Here are density and volume per atom for 10 crystals that contain platinum. The calculations used PBE and were carried out in VASP. Mean atomic masses were not calculated by the method. They are taken from the formula.

```
crystal,density (g/cm³),mean atomic mass (u),volume per atom (Å³)
KPt (CsCl type),7.5,117.1,25.9
PtSe2 (P-1),7.4,117.7,26.4
FePt (Amm2),14.9,125.5,14.0
PtIr2 (P4/mmm),20.2,193.2,15.9
PtH2 (CdI2 type),9.7,65.7,11.2
PdPt2Se6 (P-31m),8.3,107.8,21.5
Sr3Pt (Cu3Au type),5.6,114.5,34.1
NaPtI3 (P4/mbm),6.0,119.8,33.2
Pt2Te (Pmma),12.0,172.6,23.9
FePt4 (R-3m),18.2,167.2,15.3
```

Where the density is higher, the volume per atom is usually smaller. PtIr2 and PtH2 are one exception to this. The density of PtIr2 is higher (20.2 g/cm³ against 9.7 g/cm³). Its volume per atom is larger (15.9 Å³ against 11.2 Å³). PtIr2 is denser than PtH2 despite a larger volume per atom. The reason is atomic mass. The atoms of PtIr2 weigh 193.2 u on average, and those of PtH2 weigh 65.7 u. The density ranges from 5.6 g/cm³ for Sr3Pt to 20.2 g/cm³ for PtIr2.